Here are 10 point defects in crystals that contain carbon with their change in volume per atom and density of states near the Fermi level. Every value was computed with PBE, and the runs were done in VASP.

| crystal | crystal structure | defect | change in volume (%) | DOS within 0.4 eV of the Fermi level (states/eV per atom) |
|---|---|---|---|---|
| Cr2AlC | P6_3/mmc | 25% Ni | 0.341 | 0.64 |
| NbWMoC3 | P3m1 | B-doped, cell of 24 atoms | 0.796 | 0.45 |
| Nb3W3C5 | Cm | 20% B | 1.202 | 0.40 |
| TaSiC2 | P3m1 | 11.1% Al | 0.793 | 0.33 |
| TaAlSiC | R3m | 14.3% Ag | 1.814 | 0.30 |
| Ti3Ta3Al2C4 | P-3m1 | 16.7% Ga | -0.168 | 0.30 |
| ZrTiC2 | R-3m | Na-doped, cell of 28 atoms | 0.359 | 0.29 |
| HfTiNbC3 | P3m1 | 25% Zr | 0.350 | 0.27 |
| ZrHfCN | R3m | O-doped, cell of 28 atoms | -0.406 | 0.25 |
| Si8GeC7 | Pm | 7.14% B | 1.431 | 0.04 |

We see no clear connection between the change in volume per atom and the density of states near the Fermi level across these crystals. Splitting the table helps here: crystals that contain silicon (3 of them) average 1.346 % in change in volume per atom, the remaining ones 0.353 %.